Crystals that contain selenium: density, volume per atom and band gap

This table lists the density, volume per atom and band gap of 10 crystals that contain selenium. We calculate all values with optB88-vdW in SIESTA 5.4.2. These calculations do not show whether all of these crystals can be made, and some exist only on paper.

| crystal | structure | density (g/cm³) | volume per atom (Å³) | band gap (eV) |
|---|---|---|---|---|
| Sc4Te5Se | R-3m | 5.1 | 29.2 | 0.294 |
| Ga2Tl2Se3S | P3m1 | 6.0 | 28.5 | 0.000 |
| Hf2Te2SeS | P3m1 | 7.4 | 27.2 | 0.000 |
| HfSnSe4 | P2/m | 6.3 | 26.7 | 0.000 |
| ZnSe | P4_2/mnm | 4.7 | 25.2 | 1.271 |
| Mg3HgSeS3 | P3m1 | 3.7 | 25.1 | 0.910 |
| WTeSe | P-6m2 | 9.1 | 23.8 | 0.451 |
| GaCuSe2 | I-42d | 5.2 | 23.2 | 0.000 |
| Pt2Te2SeS | P3m1 | 9.2 | 22.8 | 0.000 |
| Zn2SeS | Ima2 | 4.7 | 21.5 | 1.517 |

The band gap and the density tend to move in opposite directions: a larger band gap usually comes with a lower density. The tendency does not hold for WTeSe and GaCuSe2. Although WTeSe has a larger band gap (0.451 eV, against 0.000 eV for GaCuSe2), its density of 9.1 g/cm³ is higher than the 5.2 g/cm³ of GaCuSe2.